Calculations with VASP at the PBEsol level yielded the density of states near the Fermi level and change in volume per atom reported below for 7 point defects in crystals that contain manganese.

```json
[
  {"crystal": "Mn2AlB2", "crystal structure": "Cmmm", "defect": "25% C", "DOS within 0.4 eV of the Fermi level (states/eV per atom)": 0.63, "change in volume (%)": -0.06},
  {"crystal": "MnFePt6", "crystal structure": "P4/mmm", "defect": "8.33% Ag", "DOS within 0.4 eV of the Fermi level (states/eV per atom)": 0.87, "change in volume (%)": 0.80},
  {"crystal": "MnCu2SnS4", "crystal structure": "I-42m", "defect": "12.5% Pd", "DOS within 0.4 eV of the Fermi level (states/eV per atom)": 0.25, "change in volume (%)": 0.29},
  {"crystal": "TiMn2", "crystal structure": "P6_3/mmc", "defect": "12.5% Cr", "DOS within 0.4 eV of the Fermi level (states/eV per atom)": 1.24, "change in volume (%)": 0.86},
  {"crystal": "Nb4MnC2S4", "crystal structure": "P2/m", "defect": "25% Br", "DOS within 0.4 eV of the Fermi level (states/eV per atom)": 0.38, "change in volume (%)": 8.93},
  {"crystal": "ScMnSi", "crystal structure": "P-62m", "defect": "16.7% As", "DOS within 0.4 eV of the Fermi level (states/eV per atom)": 0.61, "change in volume (%)": 0.24},
  {"crystal": "MnAl12", "crystal structure": "Im-3", "defect": "Ge-doped, cell of 26 atoms", "DOS within 0.4 eV of the Fermi level (states/eV per atom)": 0.31, "change in volume (%)": 0.10}
]
```

The density of states near the Fermi level does not follow the change in volume per atom in any evident way across this set. The density of states near the Fermi level ranges from 0.25 states/eV per atom for MnCu2SnS4 with 12.5% Pd to 1.24 states/eV per atom for TiMn2 with 12.5% Cr.